**Calculated values of net spin moment per atom and surface energy across films with (11-20) faces**

For 10 films with (11-20) faces, we calculated the net spin moment per atom and surface energy with PBEsol, using SIESTA 5.4.2, and the results are collected in the table below.

```
crystal,crystal structure,film,net moment per atom (μB),surface energy (J/m²)
FeTe(11-20),NiAs type,4.0 Å,1.57,0.60
CrTe(11-20),NiAs type,8.1 Å,1.89,0.70
CrSb(11-20),NiAs type,7.9 Å,1.46,1.30
CoAg(11-20),WC type,8.0 Å,0.85,1.46
Co3Ge2(11-20),P-6m2,5.8 Å,0.54,1.84
MnCoGe(11-20),P6_3/mmc,4.0 Å,1.22,2.02
NiCu(11-20),R-3m,6.2 Å,0.23,2.74
CoNiCu(11-20),P3m1,3.7 Å,0.85,2.95
Ni(11-20),hcp,3.7 Å,0.75,3.17
CoRu(11-20),R-3m,5.2 Å,0.74,3.24
```

Crystals with a higher surface energy tend to have a smaller net spin moment per atom. An exception is CoNiCu(11-20): its surface energy is higher than that of Co3Ge2(11-20) (2.95 J/m² against 1.84 J/m²), yet its net spin moment per atom is larger (0.85 μB against 0.54 μB).

Averaged over the 3 crystals that contain nickel, the net spin moment per atom is 0.61 μB, compared with 1.18 μB for the remaining ones. The values of the net spin moment per atom span from 0.23 μB, found for NiCu(11-20), to 1.89 μB, found for CrTe(11-20).